## Results for films with (100) faces: surface energy, work function and density of states near the Fermi level

We calculated the surface energy, work function and density of states near the Fermi level of 7 films with (100) faces with PBE, using Quantum ESPRESSO. The results are collected in the table.

| crystal | crystal structure | film | surface energy (J/m²) | work function (eV) | DOS within 0.2 eV of the Fermi level (states/eV per atom) |
|---|---|---|---|---|---|
| TiNbP2(100) | Imm2 | 5.0 Å | 2.32 | 4.3 | 0.814 |
| WMoSi4(100) | Cmmm | 9.1 Å | 2.22 | 4.3 | 0.481 |
| Ag3Sn(100) | Pmmn | 9.8 Å | 0.56 | 4.4 | 0.277 |
| TiW4(100) | C2/m | 12.9 Å | 3.37 | 4.4 | 0.704 |
| WGe2(100) | I4/mmm | 5.0 Å | 1.60 | 4.7 | 0.507 |
| WP2(100) | C2/m | 7.4 Å | 1.54 | 4.7 | 0.538 |
| IrSi(100) | Pnma | 11.1 Å | 2.50 | 5.0 | 0.636 |

Crystals with a higher density of states near the Fermi level mostly had a higher surface energy as well, though not in every case. Comparing WP2(100) with WMoSi4(100) gave an exception. WP2(100) had a higher density of states near the Fermi level, 0.538 states/eV per atom against 0.481 states/eV per atom, and still a surface energy that was lower, 1.54 J/m² against 2.22 J/m². At the top of the range for surface energy was TiW4(100) with 3.37 J/m². At the bottom was Ag3Sn(100) with 0.56 J/m².